Band gaps in crystals of space group P-4m2 that contain oxygen

For 18 crystals of space group P-4m2 that contain oxygen, the band gaps given below were calculated with LDA, using FLEUR. The crystal structures were relaxed beforehand with PBE, a different method from the one used for these values. Values of the mean atomic mass were not calculated but follow from the composition stated in the formula. As a rule, band gaps obtained with LDA fall below the measured ones.

```
crystal	band gap (eV)	mean atomic mass (u)
LuTaO4	2.02	70
LaTaO4	1.95	64
HfSnO4	1.64	60
HfNbO4	0.00	56
YTaO4	2.29	56
ZrHfO4	4.14	56
LuNbO4	1.36	55
ZnCdO2	0.00	52
LaNbO4	1.30	49
Zr2HfNbO8	0.00	48
Zr3HfO8	4.02	48
YNbO4	1.62	41
ZrGeO4	0.86	38
TiNbO4	0.00	34
ScNbO4	1.83	34
TiGeO4	1.83	31
NbAlO4	2.15	31
MgZnO2	1.82	30
```

- In this table the band gap and the mean atomic mass show no clear relation.
- Moving one element down its group gives the series ScNbO4 1.83 eV, YNbO4 1.62 eV, LaNbO4 1.30 eV, along which the band gap falls throughout.
- HfSnO4 and YNbO4 have nearly the same band gap (1.64 eV and 1.62 eV) but clearly different values of mean atomic mass (60 u and 41 u).